We calculate the density, volume per atom, formation energy and net spin moment per atom of 10 crystals of four elements with PBEsol, using VASP, and collect the results in the table below.

| crystal | density (g/cm³) | volume per atom (Å³) | formation energy (eV/atom) | net moment per atom (μB) |
|---|---|---|---|---|
| KMnAuS2 (I-4m2) | 5.46 | 21.6 | −0.533 | 1.0 |
| KMnCu3S4 (P-43m) | 3.75 | 20.3 | −0.446 | 0.3 |
| ZnCd2CuO4 (Amm2) | 6.60 | 13.1 | −0.950 | 0.1 |
| MnCu2SnTe4 (I-42m) | 5.98 | 28.2 | −0.067 | 0.6 |
| MnHgSeS (P3m1) | 6.10 | 24.9 | −0.222 | 1.2 |
| LaFe2RuO6 (R3) | 6.65 | 11.2 | −1.709 | 0.1 |
| K2CrAgBr6 (Fm-3m) | 4.17 | 28.6 | −1.163 | 0.3 |
| MnTl2GeTe4 (I-42m) | 7.40 | 29.4 | −0.130 | 0.0 |
| Li2NbOsO6 (R-3) | 6.30 | 10.4 | −1.991 | 0.2 |
| Hf2TiMoO8 (P-4m2) | 8.52 | 10.2 | −2.969 | 0.2 |

MnHgSeS has the largest net spin moment per atom in the table, 1.2 μB, and MnTl2GeTe4 has the smallest, 0.0 μB. The net spin moment per atom and the density mostly move in opposite directions: where the net spin moment per atom is larger, the density is usually lower.

The tendency breaks for MnHgSeS and KMnCu3S4. With 1.2 μB against 0.3 μB, the net spin moment per atom of MnHgSeS is larger, yet its density (6.10 g/cm³) is higher than that of KMnCu3S4 (3.75 g/cm³). Another exception appears for Hf2TiMoO8 and ZnCd2CuO4. The net spin moment per atom of Hf2TiMoO8 is larger than that of ZnCd2CuO4, at 0.2 μB versus 0.1 μB, but Hf2TiMoO8 has a higher density: 8.52 g/cm³ compared with 6.60 g/cm³. Whether all of these crystals can be made is a question these calculations do not answer. Some exist only on paper.